## Films with (010) faces: ionisation energy, surface energy and band gap

The table below lists the ionisation energy, surface energy and band gap of 11 films with (010) faces, all calculated with PBEsol in VASP 6.6.1.

```
crystal	crystal structure	film	ionisation energy (eV)	surface energy (J/m²)	band gap (eV)
Li4SiGeO6(010)	Cm	4.7 Å	5.928	0.62	4.05
Si2N2O(010)	Cmc2_1	8.3 Å	6.585	2.19	2.99
LaCO(010)	C2/m	5.9 Å	4.279	0.89	2.64
ScAl3N4(010)	Cm	4.8 Å	4.854	2.01	1.96
GeSnO4(010)	P2_1/c	7.0 Å	8.107	1.13	1.83
Mg3Cd2O5(010)	Immm	8.9 Å	5.092	0.75	1.62
GaAgSeS(010)	Cc	8.2 Å	5.702	0.38	1.49
Cs2RbKS6(010)	Cm	15.3 Å	4.473	0.23	1.39
Ta2O5(010)	Cmmm	13.0 Å	5.634	0.74	0.88
Al2Ga3Sb3As2(010)	Cm	8.4 Å	4.859	0.62	0.74
Ga5InP6(010)	Cm	5.8 Å	5.431	0.89	0.31
```

Of all the crystals in the table, GeSnO4(010) has the highest ionisation energy (8.107 eV) and LaCO(010) the lowest (4.279 eV). We looked for a link between the ionisation energy and the band gap, but in this table there is no clear one.